Point defects in crystals that contain zirconium: calculated gap between filled and empty levels, maximum atomic spin moment, change in volume per atom and distance to the site's neighbours

This table gives the gap between filled and empty levels, maximum atomic spin moment, change in volume per atom and distance to the site's neighbours of 10 point defects in crystals that contain zirconium. Every value was computed with r2SCAN using the unnamed plane-wave code.

| crystal | crystal structure | defect | gap between filled and empty levels (eV) | max. spin moment of an atom (μB) | change in volume (%) | mean distance to neighbours (Å) |
|---|---|---|---|---|---|---|
| Zr3TiO8 | P-43m | 3.12% N | 0.0 | 0.492 | 0.3 | 1.88 |
| ZrSiC2 | P3m1 | B-doped, cell of 48 atoms | 0.0 | 0.184 | 1.0 | 2.06 |
| Ba2ZrSnO6 | Fm-3m | Al-doped, cell of 40 atoms | 0.0 | 0.115 | −1.7 | 1.99 |
| SrZrO3 | Pnma | In-doped, cell of 40 atoms | 0.0 | 0.122 | 0.3 | 2.15 |
| ZrO2 | P2_1/c | Bi-doped, cell of 48 atoms | 0.4 | 0.159 | 1.3 | 2.27 |
| BaZrO3 | cubic perovskite | As-doped, cell of 40 atoms | 0.5 | 0.423 | 3.6 | 2.49 |
| Zr3Hf3N4O6 | Cm | 16.7% V | 0.9 | 0.843 | −1.7 | 2.06 |
| ZrTiO4 | Pmc2_1 | P-doped, cell of 24 atoms | 1.2 | 0.451 | −1.8 | 2.69 |
| Zr3GeO8 | Cmmm | N-doped, cell of 24 atoms | 1.6 | 0.625 | 1.0 | 2.12 |
| Mg2ZrO4 | I-42d | 3.12% N | 2.1 | 0.640 | 0.6 | 2.06 |

Maximum atomic spin moment and gap between filled and empty levels tend to rise together here: where the maximum atomic spin moment is larger, the gap between filled and empty levels is usually larger too. Consider Zr3TiO8 with 3.12% N and Bi-doped ZrO2. Although the maximum atomic spin moment of Zr3TiO8 with 3.12% N is larger (0.492 μB against 0.159 μB), its gap between filled and empty levels is smaller: 0.0 eV against 0.4 eV.